Minimum direct gap and electron affinity of films with (110) faces

Calculated minimum direct gap and electron affinity are tabulated for 9 films with (110) faces. Calculations were done with PW91 in Quantum ESPRESSO 7.5. A separate PBE relaxation preceded these calculations.

| crystal | crystal structure | film | minimum direct gap (eV) | electron affinity (eV) |
|---|---|---|---|---|
| GeSn(110) | zinc blende | 11.0 Å, H-capped | 0.267 | 4.267 |
| NbN(110) | I4_1md | 5.1 Å | 0.299 | 2.896 |
| Li5Zn7In2P7(110) | – | 14 Å, In at the surface | 0.945 | 3.089 |
| Cs2PtI2Br4(110) | – | 8 Å, I at the surface | 1.034 | 4.768 |
| SiGe(110) | zinc blende | 11.9 Å, H-capped | 1.040 | 3.531 |
| LiZnP(110) | – | 14 Å, Li at the surface | 1.317 | 3.015 |
| PbS(110) | rock salt | 8.5 Å | 1.468 | 3.306 |
| Cs2PtBr6(110) | – | 8 Å, Br at the surface | 1.663 | 4.749 |
| MgSiN2(110) | I-42d | 4.9 Å | 2.203 | 3.064 |

The largest minimum direct gap is found for MgSiN2(110) (2.203 eV), the smallest for GeSn(110) (0.267 eV). The electron affinity and the minimum direct gap vary independently of each other in this set, as far as can be seen. For LiZnP(110) and MgSiN2(110), the electron affinity is nearly identical (3.015 eV, 3.064 eV), while the minimum direct gap is clearly different (1.317 eV, 2.203 eV).